Point defects in crystals that contain nitrogen: distance to the site's neighbours, density of states near the Fermi level and change in volume per atom

For each of 15 point defects in crystals that contain nitrogen, distance to the site's neighbours, density of states near the Fermi level and change in volume per atom are given. These were obtained with PBE, run in VASP.

| crystal | crystal structure | defect | mean distance to neighbours (Å) | DOS within 0.4 eV of the Fermi level (states/eV per atom) | change in volume (%) |
|---|---|---|---|---|---|
| Al8P3N5 | P3m1 | 4.17% Pb | 2.59 | 0.06 | 1.7 |
| InN | rock salt | 12.5% O | 2.41 | 0.09 | 2.2 |
| AlGaAsN | P3m1 | 12.5% Mg | 2.22 | 0.09 | 0.0 |
| TaWCN | Pmm2 | 12.5% Nb | 2.25 | 0.11 | 0.0 |
| Ga2AsN | P3m1 | 11.1% C | 2.07 | 0.14 | -0.5 |
| NbW2CN2 | P3m1 | Hf-doped, cell of 24 atoms | 2.30 | 0.24 | 0.8 |
| TaNb4CN4 | P-6m2 | O-doped, cell of 40 atoms | 2.27 | 0.24 | 0.1 |
| GaInAsN | R3m | 14.3% C | 2.15 | 0.25 | -0.9 |
| Zr2CN | R-3m | 12.5% Hf | 2.31 | 0.26 | -0.5 |
| ZrHfN2 | P3m1 | 8.33% Ta | 2.24 | 0.27 | -0.6 |
| Zr2Hf2CN3 | R3m | 16.7% O | 2.32 | 0.32 | 0.1 |
| Ti2CN | Cmmm | 12.5% Sn | 2.20 | 0.32 | 4.5 |
| ZrN | rock salt | Ti-doped, cell of 32 atoms | 2.25 | 0.34 | -1.1 |
| Zr2AlN | P6_3/mmc | 12.5% O | 2.30 | 0.40 | -0.2 |
| TiMo3N4 | P-6m2 | 6.25% S | 2.33 | 0.40 | 3.0 |

No consistent trend links the density of states near the Fermi level to the change in volume per atom across these crystals. Averaged over the 5 crystals that contain zirconium, the density of states near the Fermi level is 0.32 states/eV per atom. Over the remaining crystals it is 0.19 states/eV per atom.